For 13 crystals of space group R-3c, the table gives longitudinal speed of sound and minimum optical phonon frequency as calculated with PET-OMAD-S in UPET. The mean atomic mass is not a calculated result but follows from the formula.

```
crystal  longitudinal speed of sound (km/s)  min. optical phonon at Γ (cm⁻¹)  mean atomic mass (u)
AlH3                                   6.48                              274                     8
AlBO3                                 10.31                              268                    17
ScBO3                                  8.82                              186                    21
ZnCO3                                  6.77                              142                    25
GaBO3                                  8.24                              201                    26
InF3                                   3.12                              103                    43
LuBO3                                  4.76                               87                    47
In2O3                                  5.81                              121                    56
LuBS3                                  4.53                               21                    56
Al2Se3                                 5.30                              104                    58
La2O3                                  4.13                               99                    65
Y2Se3                                  4.29                               55                    83
LuBSe3                                 3.81                               26                    85
```

The highest longitudinal speed of sound in the table belongs to AlBO3, 10.31 km/s, the lowest to InF3, 3.12 km/s. A higher longitudinal speed of sound tends to go with a higher minimum optical phonon frequency.

One exception is LuBS3. Its longitudinal speed of sound is higher than that of InF3, 4.53 km/s against 3.12 km/s, but its minimum optical phonon frequency is lower, 21 cm⁻¹ against 103 cm⁻¹. The mean longitudinal speed of sound is 6.98 km/s among the 7 crystals that contain oxygen and 4.59 km/s among the rest. The series LuBO3 4.76 km/s, LuBS3 4.53 km/s, LuBSe3 3.81 km/s replaces one element by the next in its group, and each step lowers the longitudinal speed of sound.